Calculations with r2SCAN+rVV10 in VASP 6.6.1 give the transverse speed of sound, elastic constant C11 and elastic constant C12 for the 13 crystals that contain selenium in the table below.

| crystal | structure | transverse speed of sound (km/s) | C11 (GPa) | C12 (GPa) |
|---|---|---|---|---|
| ScSe | NiAs type | 3.3 | 137.53 | 44 |
| GeSe | rock salt | 2.9 | 183.96 | 7 |
| Mg2SeS | P-4m2 | 2.6 | 89.51 | 32 |
| MgSnSe2 | P4/mmm | 2.6 | 106.36 | 57 |
| KTaSe3 | cubic perovskite | 2.5 | 148.57 | 38 |
| CdSe | rock salt | 2.2 | 129.45 | 47 |
| PbSe | rock salt | 1.9 | 142.89 | 13 |
| PtTeSe | P3m1 | 1.9 | 173.14 | 58 |
| Cd2SeS | P-4m2 | 1.7 | 84.65 | 38 |
| MgCdHgSe3 | P3m1 | 1.6 | 77.32 | 43 |
| CdSe | wurtzite | 1.6 | 73.57 | 48 |
| GaTlSe2 | I4/mcm | 1.5 | 51.29 | 20 |
| HgSe | wurtzite | 1.2 | 69.36 | 48 |

- If we compare two crystals, the one with the higher transverse speed of sound will in most cases also have the higher elastic constant C11.
- Mg2SeS and PbSe go against the tendency. Although the transverse speed of sound of Mg2SeS is higher (2.6 km/s versus 1.9 km/s), its elastic constant C11 is lower than that of PbSe (89.51 GPa versus 142.89 GPa).
- The transverse speed of sound is highest for ScSe, at 3.3 km/s, and lowest for HgSe, at 1.2 km/s.